Distance to the site's neighbours, maximum gap near the Fermi level, substitution energy and change in volume per atom of aluminium-doped crystals

Tabulated are calculated distance to the site's neighbours, maximum gap near the Fermi level, substitution energy and change in volume per atom (LDA, CP2K) for 17 aluminium-doped crystals.

```
crystal	crystal structure	defect	mean distance to neighbours (Å)	max. gap near the Fermi level (eV)	substitution energy (eV)	change in volume (%)
CdH2O2	P-3m1	Al-doped, +1% biaxial strain in the (0001) plane, cell of 30 atoms	1.9575	1.03	-3.140	0.5
GeBi2Te4	R-3m	Al-doped, cell of 28 atoms	2.8936	0.28	-0.312	-0.6
Si3Ge	P2/m	Al-doped, cell of 32 atoms	2.4067	0.28	0.764	0.8
SnC7	P-43m	Al-doped, cell of 32 atoms	1.8070	1.76	-3.690	-3.0
Si3Ge5	P3m1	Al-doped, cell of 32 atoms	2.4006	0.25	0.452	0.4
Cd2HgS3	Imm2	Al-doped, −0.75% biaxial strain in the (001) plane, cell of 30 atoms	2.2737	0.41	-0.802	-0.6
Si7Ge6C	R3	Al-doped, cell of 28 atoms	2.3996	0.38	0.691	0.7
TiO2	P4_2/mnm	Al-doped, +1.2% biaxial strain in the (001) plane, cell of 24 atoms	1.9318	1.82	2.699	-0.5
ZnSiAsP	Cc	Al-doped, cell of 32 atoms	2.3658	1.08	0.066	0.7
MgGeP2	I-42d	Al-doped, cell of 32 atoms	2.3326	1.46	0.025	0.3
Zr2SiGeO8	P-4m2	Al-doped, cell of 24 atoms	1.7209	4.59	3.765	-5.1
ZrNiSn	I-4m2	Al-doped, −1% biaxial strain in the (001) plane, cell of 24 atoms	2.5548	0.57	0.998	-0.5
CdZnS2	P-4m2	Al-doped, cell of 32 atoms	2.2816	1.32	-0.082	-0.2
SnS2	CdI2 type	Al-doped, −1.2% biaxial strain in the (0001) plane, cell of 27 atoms	2.4391	0.61	-0.940	-3.7
As2Te3	C2/m	Al-doped, cell of 30 atoms	2.6822	0.34	-0.724	0.5
MgCdS2	R-3m	Al-doped, cell of 28 atoms	2.4879	1.12	-0.591	-1.1
SnPb3S4	Cmmm	Al-doped, cell of 32 atoms	2.5664	0.21	-0.262	-0.5
```

Al-doped Zr2SiGeO8 has the largest maximum gap near the Fermi level (4.59 eV), Al-doped SnPb3S4 the smallest (0.21 eV). Crystals with a larger maximum gap near the Fermi level mostly have a smaller distance to the site's neighbours. An exception is Al-doped MgCdS2: its maximum gap near the Fermi level is larger than that of Al-doped Cd2HgS3 (1.12 eV against 0.41 eV), yet its distance to the site's neighbours is larger (2.4879 Å against 2.2737 Å). Crystals that contain oxygen (3 in total) average 2.48 eV in maximum gap near the Fermi level, the others 0.72 eV. Energies are given for neutral defects, referenced to the pure elements for exchanged atoms.